## Computed density and volume per atom for crystals of space group P6_3/mmc

Listed here are 10 crystals of space group P6_3/mmc with their density and volume per atom, calculated with PBE in VASP. The column for mean atomic mass is derived from the formula alone.

```
crystal,density (g/cm³),volume per atom (Å³),mean atomic mass (u)
BBi,8.59,21.24,109.9
Ga2Tl,8.03,23.69,114.6
PbTe,6.34,43.84,167.4
MoS,6.01,17.68,64.0
TiO3,4.79,8.30,24.0
ZnS,3.95,20.50,48.7
CaZrN,3.76,21.40,48.4
BaNaF,3.65,27.22,59.8
Ca3P,2.21,28.40,37.8
Li2O,1.32,12.54,10.0
```

The density tends to be higher in crystals whose mean atomic mass is higher. BaNaF and TiO3 go against this tendency. The mean atomic mass of BaNaF is higher (59.8 u against 24.0 u), yet its density is lower (3.65 g/cm³ against 4.79 g/cm³). The atoms of BaNaF are heavier than those of TiO3, yet BaNaF is less dense. The reason is the space they occupy. The volume per atom is 27.22 Å³ for BaNaF and 8.30 Å³ for TiO3. The density is highest for BBi and lowest for Li2O.